Here are 9 crystals that contain hafnium with their volume per atom and maximum zone-centre phonon frequency without LO shift. Every value was computed with MACE-MPA-0, and the runs were done in MACE 0.3.16.

| crystal | structure | volume per atom (Å³) | max. phonon at Γ, no LO shift (cm⁻¹) |
|---|---|---|---|
| Hf3Pt | Pm-3n | 19.7 | 134.24 |
| ZrHfMo4 | F-43m | 18.1 | 211.83 |
| HfW2 | cubic Laves | 18.5 | 216.27 |
| SmHfSi | I4/mmm | 23.1 | 253.65 |
| ZrHf2MoN4 | Pmm2 | 11.6 | 478.68 |
| HfTiTa2O8 | C222 | 13.1 | 605.49 |
| Hf4TiC5 | Immm | 12.2 | 661.87 |
| Hf2SiSnO8 | Imm2 | 11.5 | 813.07 |
| Ca2HfTiO6 | P4/mmm | 12.9 | 823.57 |

Sorting the table by maximum zone-centre phonon frequency without LO shift shows that the volume per atom mostly goes the other way, so a higher maximum zone-centre phonon frequency without LO shift tends to go with a smaller volume per atom. An exception to this trend shows up with SmHfSi and ZrHfMo4. Although SmHfSi has the higher maximum zone-centre phonon frequency without LO shift of the two (253.65 cm⁻¹ against 211.83 cm⁻¹), its volume per atom is larger, at 23.1 Å³ against 18.1 Å³.